**Minimum direct gap and effective hole mass of crystals that contain scandium**

Quantum ESPRESSO calculations with PBE give the minimum direct gap and effective hole mass of the 9 crystals that contain scandium listed here. Unlike the other columns, the mean atomic mass is fixed by the formula alone.

```
crystal              minimum direct gap (eV)  hole mass (mₑ)  mean atomic mass (u)
LuScAl2O6 (R3)                           4.8             3.2                  37.0
Sc5GaN6 (Cm)                             1.6             0.4                  31.5
ScBiTeO2 (I4mm)                          1.5             0.3                  82.7
LaYSc2O6 (P-6m2)                         3.2             2.0                  41.4
NaScHf2O6 (I-42m)                        3.2             1.3                  52.1
ScAl3O6 (Cm)                             4.3             2.4                  22.2
ScNbSn2O6 (Amm2)                         2.5             0.6                  47.1
Sc2Zn2O5 (P6_3/mmc)                      2.5             0.9                  33.4
ScNbO4 (Cmmm)                            2.2             2.2                  33.6
```

A larger effective hole mass tends to go with a larger minimum direct gap. The trend does not hold for ScNbO4 and NaScHf2O6: with a larger effective hole mass (2.2 mₑ against 1.3 mₑ), ScNbO4 has a smaller minimum direct gap (2.2 eV against 3.2 eV). The effective hole mass ranges from 0.3 mₑ for ScBiTeO2 to 3.2 mₑ for LuScAl2O6.